Table of Poisson's ratio and density for crystals of space group Cmmm that contain oxygen

This entry covers 11 crystals of space group Cmmm that contain oxygen. Their Poisson's ratio and density come from MACE-MPA-0 calculations run in MACE 0.3.16.

| crystal | Poisson's ratio | density (g/cm³) |
|---|---|---|
| NbAlO4 | 0.29 | 4.8 |
| NbMnO4 | 0.32 | 4.9 |
| Re2MoO9 | 0.26 | 5.6 |
| ZrGe3O8 | 0.26 | 5.7 |
| CaZr2PbO6 | 0.28 | 6.2 |
| TaSO | 0.30 | 8.2 |
| IrRuO4 | 0.35 | 9.0 |
| TaSeO | 0.30 | 9.1 |
| HfTaO4 | 0.37 | 9.5 |
| TaTeO | 0.36 | 9.6 |
| Ir2RuWO8 | 0.36 | 9.7 |

As a rule, the density and the Poisson's ratio go up together here, though not in every case. It does not hold for CaZr2PbO6 and NbMnO4. Here the crystal with the higher density, CaZr2PbO6 (6.2 g/cm³ against 4.9 g/cm³), is also the one whose Poisson's ratio is lower (0.28 against 0.32).